Below are band gap and density of 11 crystals of space group R3m. All values were calculated with r2SCAN-L in VASP.

| crystal | band gap (eV) | density (g/cm³) |
|---|---|---|
| Cu3AsSeS3 | 0.0 | 4.75 |
| CdSnAsP | 0.0 | 5.10 |
| HfTaCN | 0.0 | 13.95 |
| B5As4N | 0.0 | 4.95 |
| Cu3AsSe3S | 0.0 | 5.28 |
| ZnSnAsP | 0.2 | 5.00 |
| AgCSN | 2.4 | 3.00 |
| MgTe | 3.0 | 3.79 |
| ZnBeS2 | 3.2 | 3.39 |
| MgSe | 3.2 | 3.31 |
| MgS | 4.0 | 2.10 |

Of all crystals here, HfTaCN has the highest density and MgS the lowest. A lower density is mostly found in crystals whose band gap is larger. Compare ZnSnAsP and Cu3AsSeS3: the band gap is larger for ZnSnAsP (0.2 eV, against 0.0 eV), but the density is higher (5.00 g/cm³, against 4.75 g/cm³). The tendency also fails for ZnBeS2 and AgCSN. With 3.2 eV against 2.4 eV, ZnBeS2 has the larger band gap, while its density is higher: 3.39 g/cm³ against 3.00 g/cm³. Mean density: 7.30 g/cm³ for the 3 crystals that contain nitrogen, 4.09 g/cm³ for the rest.